Electron affinity, ionisation energy, surface energy and band gap for films with (100) faces that contain bromine

For 13 films with (100) faces that contain bromine, the electron affinity, ionisation energy, surface energy and band gap were calculated with PBEsol in Quantum ESPRESSO 7.5. The values are given below.

```
crystal          crystal structure    film  electron affinity (eV)  ionisation energy (eV)  surface energy (J/m²)  band gap (eV)
Cs2SnBrCl5(100)               I4mm   7.4 Å                   4.444                     7.0                  0.091            2.6
LiAg2Br3(100)                 Cmmm   8.4 Å                   4.174                     5.1                  0.178            0.9
Mg3Br4F2(100)               I4/mmm  11.6 Å                   3.839                     7.3                  0.174            3.4
CsPbBr3(100)                I4/mcm  16.2 Å                   3.683                     5.8                  0.132            2.1
PbHBrO(100)                   Pnma   7.3 Å                   3.653                     6.5                  0.324            2.9
LiSbBr2F2(100)              Pmn2_1   7.8 Å                   3.595                     6.7                  0.090            3.1
PbBrF(100)                  P4/nmm   6.2 Å                   3.327                     5.9                  0.359            2.6
LiCuBr2(100)                Pmn2_1   8.0 Å                   3.092                     5.2                  0.146            2.1
BaBiBrO2(100)                 I4mm   8.1 Å                   2.841                     4.9                  0.565            2.1
CsSrBr3(100)                  Pnma  12.6 Å                   2.548                     6.7                  0.215            4.1
SrBrF(100)                  P4/nmm   4.2 Å                   2.245                     7.1                  0.254            4.8
Na5Br2Cl3(100)                C2/m   9.1 Å                   2.042                     6.4                  0.219            4.4
K5Br2Cl3(100)                 Immm   9.0 Å                   1.550                     5.8                  0.255            4.2
```

The ionisation energy ranges from 4.9 eV for BaBiBrO2(100) to 7.3 eV for Mg3Br4F2(100). The band gap and the ionisation energy tend to increase together. An exception is K5Br2Cl3(100): its band gap is larger than that of Cs2SnBrCl5(100) (4.2 eV against 2.6 eV), yet its ionisation energy is lower (5.8 eV against 7.0 eV). The 4 crystals that contain fluorine have a mean ionisation energy of 6.8 eV, the others one of 5.9 eV.